The mean nearest-neighbour distance and density below are computed values. We got them with SevenNet-l3i5 in SevenNet 0.13.0, for 17 crystals of space group Imm2. One column doesn't come from the calculations: the mean atomic mass. You get that from the formula.

<table>
<tr><th>crystal</th><th>mean nearest-neighbour distance (Å)</th><th>density (g/cm³)</th><th>mean atomic mass (u)</th></tr>
<tr><td>Si9C</td><td>2.194</td><td>2.4</td><td>26.5</td></tr>
<tr><td>SiC</td><td>1.787</td><td>2.9</td><td>20.0</td></tr>
<tr><td>AlGa2As2P</td><td>2.418</td><td>4.3</td><td>57.9</td></tr>
<tr><td>Al4GaSb5</td><td>2.690</td><td>4.3</td><td>78.6</td></tr>
<tr><td>Sr6GeSnO2</td><td>2.735</td><td>4.6</td><td>74.9</td></tr>
<tr><td>Al2Ga3Sb4P</td><td>2.593</td><td>4.7</td><td>78.1</td></tr>
<tr><td>In5AsP4</td><td>2.589</td><td>4.7</td><td>77.3</td></tr>
<tr><td>Ga2In3As2P3</td><td>2.510</td><td>4.8</td><td>72.7</td></tr>
<tr><td>SiGe4Sn</td><td>2.491</td><td>4.9</td><td>72.9</td></tr>
<tr><td>MgCd2Te3</td><td>2.831</td><td>4.9</td><td>105.3</td></tr>
<tr><td>Si2GeSnC2</td><td>2.060</td><td>5.0</td><td>45.3</td></tr>
<tr><td>Sc2GeTe3Se</td><td>2.811</td><td>5.3</td><td>89.2</td></tr>
<tr><td>In3Sb2As</td><td>2.760</td><td>5.4</td><td>110.5</td></tr>
<tr><td>Cd4HgTe5</td><td>2.869</td><td>5.9</td><td>128.8</td></tr>
<tr><td>GaIn2As2N</td><td>2.269</td><td>5.9</td><td>77.2</td></tr>
<tr><td>LuYAl2O6</td><td>1.966</td><td>6.7</td><td>41.4</td></tr>
<tr><td>TiTaCo2Ru2</td><td>2.529</td><td>11.0</td><td>91.5</td></tr>
</table>

Put the mean nearest-neighbour distance next to the mean atomic mass. Mostly, when one goes up, so does the other. Here's an exception. The mean nearest-neighbour distance of Sr6GeSnO2, 2.735 Å, is larger than the 2.529 Å of TiTaCo2Ru2. Even so, the mean atomic mass of Sr6GeSnO2 is lower: 74.9 u, where TiTaCo2Ru2 has 91.5 u. Which crystal has the largest mean nearest-neighbour distance? That's Cd4HgTe5, at 2.869 Å. The smallest belongs to SiC, at 1.787 Å.